Calculated linear thermal expansion coefficient at 300 K, Grüneisen parameter, shear modulus and heat capacity at 300 K for crystals that contain arsenic

For 19 crystals that contain arsenic, the table gives the linear thermal expansion coefficient at 300 K, Grüneisen parameter, shear modulus and heat capacity at 300 K as calculated with PET-OMAD-S in UPET. Whether all of these crystals can be made remains open, since calculations of this kind do not settle it. Some exist only on paper.

```
crystal,structure,linear thermal expansion at 300 K (×10⁻⁶/K),Grüneisen parameter at 300 K,shear modulus (GPa),isobaric heat capacity at 300 K (J/(K·mol of atoms))
Al4AsP3,P3m1,2,0.352,39,21
Al3AsP2,Imm2,3,0.429,40,21
Al2GaAsP2,I-4m2,4,0.486,41,22
Al2AsP,P-4m2,4,0.497,39,22
Ga4SbAs3,P3m1,6,0.603,33,24
Ga2InAs3,Imm2,6,0.687,30,24
Ga2InSbAs2,I-4m2,7,0.722,28,24
AlB2As3,I-4m2,5,0.724,62,20
Ga4SbAs3,P-43m,7,0.740,36,24
PbAs2O6,P-31m,8,1.077,54,18
Ba2Mg4BiAs3,Cm,15,1.309,28,24
PdAsS,P2_13,9,1.316,42,23
Li2MgZnAs2,P-4m2,18,1.383,37,23
Nb2Fe2SbAs,P-4m2,7,1.593,79,23
BaAgAs,P-6m2,17,1.605,27,25
PdAs2,Pa-3,10,1.609,55,24
InAs,rock salt,17,1.912,26,25
InAs,NiAs type,20,2.135,15,25
CaNi2As2,I4/mmm,21,2.363,36,25
```

Crystals with a higher shear modulus mostly have a lower heat capacity at 300 K. PdAs2 and Al4AsP3 break the tendency. The shear modulus is higher for PdAs2 (55 GPa, against 39 GPa), while the heat capacity at 300 K is higher for PdAs2 (24 J/(K·mol of atoms), against 21 J/(K·mol of atoms)). Compare also Nb2Fe2SbAs and Al3AsP2: the shear modulus is 79 GPa for Nb2Fe2SbAs and 40 GPa for Al3AsP2, so Nb2Fe2SbAs has the higher shear modulus. The heat capacity at 300 K, however, is higher for Nb2Fe2SbAs (23 J/(K·mol of atoms)) than for Al3AsP2 (21 J/(K·mol of atoms)). Compare PbAs2O6 and PdAs2. Their shear modulus nearly matches (54 GPa, 55 GPa), while the heat capacity at 300 K clearly differs (18 J/(K·mol of atoms), 24 J/(K·mol of atoms)).